### Calculated volume per atom, band gap and density of crystals that contain calcium

Here the volume per atom, band gap and density of 14 crystals that contain calcium are shown. Each value was calculated in the unnamed plane-wave code, with r2SCAN as the method.

```
crystal	volume per atom (Å³)	band gap (eV)	density (g/cm³)
CaAu2Sn2 (C2/m)	24.43	0.00	9.1
SrCaTi4Pb2O12 (I4/mmm)	11.94	2.32	6.4
CaLa2Te4 (I-42d)	32.64	1.60	6.0
CaCd2 (P6_3/mmc)	24.93	0.00	5.9
Ca2Cd3As3 (P4mm)	23.30	0.00	5.7
Ca3Ag3AsP2 (P-62m)	20.39	0.00	5.3
CaHgI3 (R3c)	40.22	0.00	5.1
Sr4CaO5 (I4/m)	16.50	3.87	4.7
BaSrCa2Sb2O (I4mm)	29.25	1.00	4.6
Ca2Ga2O5 (Ima2)	12.08	3.00	4.6
Ca2GeO4 (I4/mmm)	11.64	4.03	4.4
CaMgO4 (P2_1/c)	11.07	4.16	3.2
CaMg5N4 (C2)	12.90	1.64	2.8
Ca3SiO (Pm-3m)	20.71	0.18	2.6
```

A larger band gap mostly goes with a smaller volume per atom in this table, but not in every case. The trend does not hold everywhere. Compared with Ca3Ag3AsP2, CaLa2Te4 has a larger band gap (1.60 eV against 0.00 eV), but its volume per atom is larger (32.64 Å³ against 20.39 Å³).